Calculated values for point defects in crystals that contain selenium: substitution energy and maximum gap near the Fermi level

For 7 point defects in crystals that contain selenium, the substitution energy and maximum gap near the Fermi level were computed with VASP using PBE. The values are collected in the table below.

```
crystal        crystal structure                             defect  substitution energy (eV)  max. gap near the Fermi level (eV)
ZnCdSe2                      R3m         Ga-doped, cell of 28 atoms                      0.74                               0.583
MgZnSe2                      R3m         Al-doped, cell of 28 atoms                      0.82                               1.448
Al2TeSe                        –  Hg-doped, sheet, cell of 36 atoms                      1.03                               1.350
Mg2Zn3SnSe3S3               P31m         As-doped, cell of 36 atoms                      1.33                               0.284
Pb4SeS3                     R-3m         As-doped, cell of 32 atoms                      1.63                               0.242
CdSe                 zinc blende         Ag-doped, cell of 32 atoms                      1.68                               0.398
ZnBeSe2                    I-42d         In-doped, cell of 32 atoms                      1.69                               1.684
```

The substitution energy ranges from 0.74 eV for Ga-doped ZnCdSe2 to 1.69 eV for In-doped ZnBeSe2. The maximum gap near the Fermi level gives little indication of the substitution energy here. All defects considered here are neutral. Their energies are given for atoms exchanged with the pure elements.